Crystals of two elements and their net spin moment per atom and volume per atom

All entries are calculated values: the net spin moment per atom and volume per atom of 7 crystals of two elements, computed with PBE using SIESTA.

| crystal | structure | net moment per atom (μB) | volume per atom (Å³) |
|---|---|---|---|
| Fe2Co | Fmmm | 2.308 | 11.663 |
| Co3Ir | Cu3Au type | 1.402 | 11.945 |
| Ni3Pd | Cu3Au type | 0.611 | 11.998 |
| CrF2 | P4_2/mnm | 0.000 | 12.777 |
| CoPt | P4/mmm | 1.148 | 13.538 |
| CoF3 | ReO3 type | 0.864 | 14.107 |
| Fe2Sb | P4/nmm | 0.000 | 16.101 |

Fe2Sb and Fe2Co mark the two ends of the volume per atom range, at 16.101 Å³ and 11.663 Å³ respectively. A larger net spin moment per atom is, for most entries, accompanied by a smaller volume per atom.

One exception concerns CoPt and Ni3Pd. The net spin moment per atom is larger for CoPt (1.148 μB) than for Ni3Pd (0.611 μB), whereas the volume per atom is larger for CoPt (13.538 Å³) than for Ni3Pd (11.998 Å³). Likewise, CoF3 combines a larger net spin moment per atom than CrF2 (0.864 μB versus 0.000 μB) with a larger volume per atom (14.107 Å³ versus 12.777 Å³).